### Calculated effective electron mass, band gap and effective hole mass for crystals that contain nitrogen

The effective electron mass, band gap and effective hole mass of 10 crystals that contain nitrogen follow. They were calculated with SIESTA 5.4.2, using BLYP. Before these calculations, the structures were relaxed with PBE.

| crystal | electron mass (mₑ) | band gap (eV) | hole mass (mₑ) |
|---|---|---|---|
| Zr3Si3N8 (R3) | 1.0 | 2.45 | 1.883 |
| Si3N4 (P31c) | 0.7 | 4.80 | 1.422 |
| Zr3Ge3N8 (R3) | 0.4 | 1.16 | 1.375 |
| Mg14SiGeN12 (I222) | 0.2 | 1.71 | 1.221 |
| ScInN2 (P3m1) | 0.2 | 1.25 | 0.508 |
| Al4P3N (R3m) | 0.2 | 0.53 | 0.380 |
| ScIn2BN4 (Pm) | 0.2 | 1.03 | 0.818 |
| AlGaIn2N4 (Cm) | 0.1 | 0.91 | 0.328 |
| ScGaIn3N5 (R3m) | 0.1 | 0.45 | 0.495 |
| YGaIn3N5 (R3m) | 0.1 | 0.31 | 0.419 |

In most cases a larger band gap goes with a larger effective electron mass. This is a tendency, not a law. Compare Mg14SiGeN12 and Zr3Ge3N8. The band gap of Mg14SiGeN12 is larger: 1.71 eV against 1.16 eV. But its effective electron mass is smaller: 0.2 mₑ against 0.4 mₑ. Of all entries, Si3N4 has the largest band gap: 4.80 eV. At the other end is YGaIn3N5, with 0.31 eV.

Measured band gaps are usually larger than those from BLYP.